Change in volume per atom and distance to the site's neighbours of point defects in crystals that contain indium, calculated values

The following table gives the change in volume per atom and distance to the site's neighbours for 17 point defects in crystals that contain indium. These values come from PBEsol calculations carried out in VASP.

| crystal | crystal structure | defect | change in volume (%) | mean distance to neighbours (Å) |
|---|---|---|---|---|
| GaInCu2Se4 | I-4 | Mg-doped, cell of 32 atoms | 2.58 | 2.573 |
| GaIn2Sb3 | Imm2 | Sn-doped, cell of 30 atoms | 2.14 | 2.850 |
| Al3Ga2InN6 | P3m1 | 25% Si | 1.92 | 1.846 |
| In2AsP | R3m | Pb-doped, cell of 28 atoms | 1.63 | 2.722 |
| AlIn2N3 | P3m1 | Ge-doped, cell of 36 atoms | 1.08 | 1.979 |
| LiInO2 | I4_1/amd | 10% Mg | 0.77 | 2.099 |
| GaInSb2 | P-4m2 | Cd-doped, cell of 32 atoms | 0.74 | 2.775 |
| AlInO3 | R32 | 4.17% N | 0.46 | 2.050 |
| InN | wurtzite | 5.56% C | 0.44 | 2.162 |
| Al2In3Sb3As2 | R3m | Cd-doped, cell of 30 atoms | 0.26 | 2.735 |
| Al2In3As4N | R3m | Ga-doped, cell of 30 atoms | -0.03 | 2.456 |
| InTlSe2 | I4/mcm | 25% Mg | -0.12 | 3.512 |
| AlGaInSb3 | Cm | Mg-doped, cell of 24 atoms | -0.48 | 2.770 |
| AlGaIn2As4 | P-42m | Si-doped, cell of 32 atoms | -0.90 | 2.411 |
| GaIn5N6 | P3m1 | Zn-doped, cell of 36 atoms | -1.49 | 2.029 |
| AlIn2P3 | I-4m2 | Ga-doped, cell of 30 atoms | -1.52 | 2.374 |
| InAgAsCl | I2_12_12_1 | Zn-doped, cell of 32 atoms | -1.86 | 2.431 |

No systematic trend connects the change in volume per atom with the distance to the site's neighbours in the table.